Using VASP, G0W0@PBEsol calculations were carried out for 12 crystals that contain silicon. The table holds their calculated band gaps. The calculations used structures relaxed beforehand with r2SCAN. Mean atomic masses were taken from the chemical formulas, not from the calculations.

```
crystal               band gap (eV)  mean atomic mass (u)
Si7Sn (Amm2)                   0.63                  39.4
Si9Pb (I-4)                    0.83                  46.0
Ca2Si (antifluorite)           1.06                  36.1
SiGe (C2/c)                    0.91                  50.4
Si7Ge (Cm)                     0.99                  33.7
SiGe (Ama2)                    0.85                  50.4
Si3Ge (Cmcm)                   0.94                  39.2
SiGe3 (P-6m2)                  0.74                  61.5
Mg2Si (antifluorite)           0.55                  25.6
CaCu2SiSeS3 (Cm)               2.33                  46.3
Si5Ge (Imm2)                   1.00                  35.5
SiGe (P3m1)                    0.61                  50.4
```

The band gap was largest for CaCu2SiSeS3, with 2.33 eV, and smallest for Mg2Si, with 0.55 eV. In this set, the band gap did not follow the mean atomic mass in any clear way. The mean atomic mass hardly differed between Si9Pb (46.0 u) and CaCu2SiSeS3 (46.3 u), while the band gap did: 0.83 eV against 2.33 eV.